The table lists formation energy, density and lattice parameter a for 8 crystals of space group Pmm2 that contain selenium, calculated at the PBE+D3(BJ) level with CP2K. The mean atomic mass is not a calculated result but follows from the formula.

| crystal | mean atomic mass (u) | formation energy (eV/atom) | density (g/cm³) | a (Å) |
|---|---|---|---|---|
| Zn2Hg2Te2SeS | 112.3 | -0.329 | 6.664 | 4.2376 |
| Cd3HgSe2S2 | 95.0 | -0.498 | 5.815 | 4.2568 |
| ZnCdTeSe | 96.1 | -0.533 | 5.582 | 4.2830 |
| CdSnTeSe | 109.4 | -0.394 | 6.445 | 4.3555 |
| Cd2Hg2Te2SeS | 124.0 | -0.290 | 6.576 | 4.4690 |
| CdPbTeSe | 131.5 | -0.281 | 5.819 | 4.4934 |
| CdHgTeSe | 129.9 | -0.278 | 6.684 | 4.5105 |
| CaSe3 | 69.2 | -0.899 | 4.527 | 4.5304 |

Knowing the mean atomic mass of a crystal here says little about its lattice parameter a. Averaged over the 3 crystals that contain sulfur, the lattice parameter a is 4.3211 Å, compared with 4.4346 Å for the rest. The lattice parameters a span 4.2376 Å (Zn2Hg2Te2SeS) to 4.5304 Å (CaSe3). Whether all of these crystals can be made is beyond what such calculations show. A few exist only as computed structures.